So far, 10 crystals of three elements have been calculated with GLLB-SC in GPAW 26.7.0, and their minimum direct gaps are listed in the table. The crystal structures used here had been relaxed beforehand with r2SCAN+rVV10. The column of mean atomic masses follows from each formula and needs no calculation.

| crystal | mean atomic mass (u) | minimum direct gap (eV) |
|---|---|---|
| PbICl (Pnma) | 123.2 | 4.7 |
| PbIF (P4/nmm) | 117.7 | 3.4 |
| SnPS3 (R-3) | 49.2 | 2.8 |
| SnPBr (P3m1) | 76.5 | 1.9 |
| Ge4Se3S (Pm) | 69.9 | 1.6 |
| IrTe6I3 (R-3c) | 133.9 | 1.4 |
| W2TeSe3 (P3m1) | 122.0 | 1.4 |
| Pb2TeSe (P2_1/m) | 155.2 | 1.2 |
| InGeTe3 (P-31m) | 114.0 | 1.2 |
| Ge4Te3S (Pm) | 88.2 | 0.4 |

The largest minimum direct gap in the table belongs to PbICl, at 4.7 eV, and the smallest to Ge4Te3S, at 0.4 eV. As far as this table goes, knowing the mean atomic mass says little about the minimum direct gap. Taking the 5 crystals that contain tellurium separately, their mean minimum direct gap is 1.1 eV, and that of the others 2.9 eV.